Using the unnamed code with PBEsol, we computed the lattice parameter a, longitudinal speed of sound and elastic constant C12 for a set of 12 crystals with the Heusler structure, listed in the table that follows.

```
crystal	a (Å)	longitudinal speed of sound (km/s)	C12 (GPa)
Ac2ZnGe	7.6655	3.0	40.6
AlFeCo2	5.6264	6.9	73.8
VRuGe2	6.0634	5.1	136.1
LuYCu2	6.7629	4.0	57.9
InFeCo2	5.8842	5.4	159.7
TaFeRu2	6.1042	5.6	199.5
GaFeCo2	5.6367	6.2	181.4
Al2NiCu	5.8049	6.4	136.2
MnGaCo2	5.6333	6.2	190.9
Al2CoRu	5.8120	7.1	138.3
LiIr2Si	5.7558	5.5	146.1
ScTaRu2	6.2875	5.7	126.4
```

- On the whole, the longitudinal speed of sound and the lattice parameter a run against each other: where the longitudinal speed of sound is higher, the lattice parameter a tends to be smaller.
- Not every crystal fits, though. Al2CoRu has a longitudinal speed of sound of 7.1 km/s against 6.2 km/s for MnGaCo2, but its lattice parameter a, at 5.8120 Å, is larger than the 5.6333 Å of MnGaCo2.
- We also see an exception in ScTaRu2 compared with InFeCo2. At 5.7 km/s, ScTaRu2 has a higher longitudinal speed of sound than InFeCo2 (5.4 km/s), but a larger lattice parameter a (6.2875 Å against 5.8842 Å).
- The mean longitudinal speed of sound is 6.8 km/s among the 3 crystals that contain aluminium and 5.2 km/s among the rest.
- The longitudinal speed of sound spans from 3.0 km/s for Ac2ZnGe up to 7.1 km/s for Al2CoRu.
- In the series AlFeCo2 6.9 km/s, GaFeCo2 6.2 km/s, InFeCo2 5.4 km/s, only one element changes, moving down its group, and the longitudinal speed of sound falls at every step.